### Calculated band gaps of crystals of space group P-4m2

Below are the band gaps of 9 crystals of space group P-4m2. They were calculated with r2SCAN+rVV10. The program was VASP. Before these calculations, the structures were relaxed with another method. That method was LDA. The column for mean atomic mass needs no calculation. It is taken from the chemical formula.

| crystal | band gap (eV) | mean atomic mass (u) |
|---|---|---|
| NbAlO4 | 2.703 | 31 |
| ScNbO4 | 2.261 | 34 |
| TiNbO4 | 0.000 | 34 |
| YNbO4 | 2.134 | 41 |
| LuNbO4 | 2.159 | 55 |
| LuNbSe2O2 | 0.000 | 76 |
| Cd2TeSe | 0.998 | 108 |
| In2Au2PdSb | 0.000 | 142 |
| Au2PdSn2Sb | 0.000 | 143 |

The mean band gap is 1.543 eV for the 6 crystals that contain niobium. It is 0.333 eV for all other crystals. The table shows a tendency. The band gap mostly falls as the mean atomic mass grows. Compare LuNbO4 with TiNbO4. The mean atomic mass is higher for LuNbO4 (55 u against 34 u). The band gap is larger for LuNbO4 (2.159 eV against 0.000 eV). This runs against the tendency.